## A table of minimum direct gaps for crystals of space group R3m

For 14 crystals of space group R3m, we calculate the minimum direct gaps with HSE03, running the calculations in VASP 6.6.1, and collect the results in the table below. The structures come from an earlier relaxation with PBE. We take the mean atomic mass straight from each formula rather than from the calculations.

| crystal | mean atomic mass (u) | minimum direct gap (eV) |
|---|---|---|
| SnPbSeS | 109.24 | 0.32 |
| HgZnTe2 | 130.29 | 0.44 |
| Ga3Sb2P5 | 60.76 | 0.71 |
| Hf4SeS7 | 84.78 | 1.10 |
| Al3In2As5 | 68.52 | 1.15 |
| ZnCdTe2 | 108.25 | 1.27 |
| Mg2Zn3Te4Se | 83.41 | 1.31 |
| Sn4SeS7 | 64.85 | 1.55 |
| MgZnTe2 | 86.22 | 1.93 |
| TiSiC2 | 24.99 | 2.02 |
| Al2AsP | 39.96 | 2.71 |
| Al5As2P3 | 37.77 | 2.73 |
| KNaNb2O6 | 34.39 | 3.65 |
| BaTiO3 | 46.64 | 4.28 |

Sort the crystals by minimum direct gap, and their mean atomic masses mostly run the other way. Compare MgZnTe2 with Ga3Sb2P5. The minimum direct gap is larger for MgZnTe2, 1.93 eV against 0.71 eV, and still the mean atomic mass of MgZnTe2 is higher: 86.22 u against 60.76 u. BaTiO3 has the largest minimum direct gap in the table, 4.28 eV, while SnPbSeS has the smallest, 0.32 eV.

These calculations do not show whether all of these crystals can actually be made, and some of them exist only on paper.